**Band gap, lattice parameter a and formation energy of crystals of space group P4mm**

We calculated the band gap, lattice parameter a and formation energy of 13 crystals of space group P4mm with MS2. The runs were done in VASP. The table shows the results.

```
crystal    band gap (eV)   a (Å)  formation energy (eV/atom)
Li2PbBiN           0.000  3.3168                      -0.013
Pd2SiGe            0.000  3.3911                      -0.439
Pt2SiGe            0.000  3.4578                      -0.455
TiTaNbCo9          0.000  3.5774                      -0.244
MgTiO3             3.297  3.7016                      -2.873
Li2PbBiP           0.000  3.7420                      -0.152
MgZrO3             2.469  3.9058                      -2.952
MgHfO3             2.294  3.9360                      -3.012
KNbO3              1.694  4.0181                      -2.552
SnPbO3             1.705  4.0651                      -1.598
Li2PbBiSb          0.000  4.0726                      -0.094
HfPbO3             2.222  4.0855                      -2.705
BaZr2PbO6          3.247  4.1597                      -3.055
```

The band gap and the formation energy tend to move in opposite directions. A larger band gap mostly goes with a lower formation energy. Compare MgTiO3 and MgHfO3. MgTiO3 has a larger band gap, 3.297 eV against 2.294 eV. Yet its formation energy is higher, -2.873 eV/atom against -3.012 eV/atom. The mean band gap is 2.418 eV for the crystals that contain oxygen. There are 7 of them. The mean for all other crystals is 0.000 eV.